# Crystals of four elements compared by volume per atom, minimum direct gap and density

Below, volume per atom, minimum direct gap and density for 16 crystals of four elements. All of it was calculated in CP2K at the PBE level.

| crystal | volume per atom (Å³) | minimum direct gap (eV) | density (g/cm³) |
|---|---|---|---|
| AlGaN2O8 (C2) | 11.080 | 4.112 | 3.2 |
| WSiGe2O8 (P3) | 20.637 | 3.401 | 3.3 |
| HfSiGeSe6 (P2) | 38.159 | 0.566 | 3.6 |
| MgZnAl4O8 (F-43m) | 9.807 | 4.292 | 3.9 |
| ScTi2TlS6 (Pmm2) | 22.310 | 0.691 | 4.0 |
| GaInCu2S4 (I-4) | 20.553 | 0.210 | 4.4 |
| Zr2AlTlO6 (Amm2) | 18.588 | 3.183 | 4.6 |
| ScAlCu2O4 (P2/m) | 11.690 | 1.971 | 4.7 |
| ZrTiGe2O8 (I-4m2) | 11.537 | 2.789 | 4.9 |
| ZrHf2TiS8 (P-42m) | 20.075 | 0.643 | 5.2 |
| BaSrZr2O6 (Amm2) | 15.017 | 3.488 | 5.6 |
| La2MgTiO6 (P2_1/c) | 12.631 | 3.301 | 5.9 |
| HfTiSn2O6 (Amm2) | 13.844 | 2.207 | 6.7 |
| CdPbSeS (R3m) | 25.315 | 0.825 | 7.1 |
| CdPb2SeS2 (P3m1) | 26.195 | 0.628 | 7.1 |
| BaSr2Hf3O9 (P-3m1) | 14.301 | 3.915 | 7.7 |

Minimum direct gap and volume per atom roughly move against each other: where the minimum direct gap is larger, the volume per atom is mostly smaller. Compare WSiGe2O8 and ScAlCu2O4. The minimum direct gap of WSiGe2O8 is larger (3.401 eV against 1.971 eV), but its volume per atom is larger (20.637 Å³ against 11.690 Å³).

Looking at volume per atom, the range runs from 9.807 Å³ for MgZnAl4O8 up to 38.159 Å³ for HfSiGeSe6. For the 3 crystals that contain selenium, the mean volume per atom comes to 29.890 Å³. The others average 15.544 Å³.